## Point defects in crystals that contain molybdenum and their calculated substitution energy, change in volume per atom and distance to the site's neighbours

The following table summarizes the substitution energy, change in volume per atom and distance to the site's neighbours calculated for 8 point defects in crystals that contain molybdenum, where every calculation used r2SCAN+D3(BJ) in the unnamed plane-wave code.

| crystal | crystal structure | defect | substitution energy (eV) | change in volume (%) | mean distance to neighbours (Å) |
|---|---|---|---|---|---|
| WMoTe2S2 | Cm | Sb-doped, cell of 36 atoms | 4.686 | 2.562 | 2.7843 |
| MoSe2 | P6_3/mmc | Zr-doped, cell of 24 atoms | −0.732 | 2.014 | 2.6187 |
| ZrMo3Te8 | Pm | Bi-doped, cell of 24 atoms | 0.614 | 0.480 | 2.9284 |
| W2Mo2TeS7 | P3m1 | As-doped, cell of 36 atoms | 2.114 | 0.122 | 2.5338 |
| TiMo3Te2Se6 | Imm2 | P-doped, cell of 24 atoms | 1.194 | −0.137 | 2.3611 |
| MoTe4Br | P-1 | Sb-doped, cell of 24 atoms | 0.860 | −0.914 | 2.8315 |
| WMoSeS3 | P3m1 | V-doped, cell of 24 atoms | −0.273 | −1.091 | 2.3620 |
| MoSeS | P-6m2 | P-doped, cell of 24 atoms | 1.409 | −1.257 | 2.3775 |

The substitution energy ranges from −0.732 eV for Zr-doped MoSe2 to 4.686 eV for Sb-doped WMoTe2S2. No systematic connection between the change in volume per atom and the substitution energy is apparent in these data. A mean substitution energy of 1.894 eV is found for the 5 crystals that contain tellurium, against 0.135 eV for the remaining crystals.

The defects are neutral. Their energies refer to the exchange of atoms with the pure elements.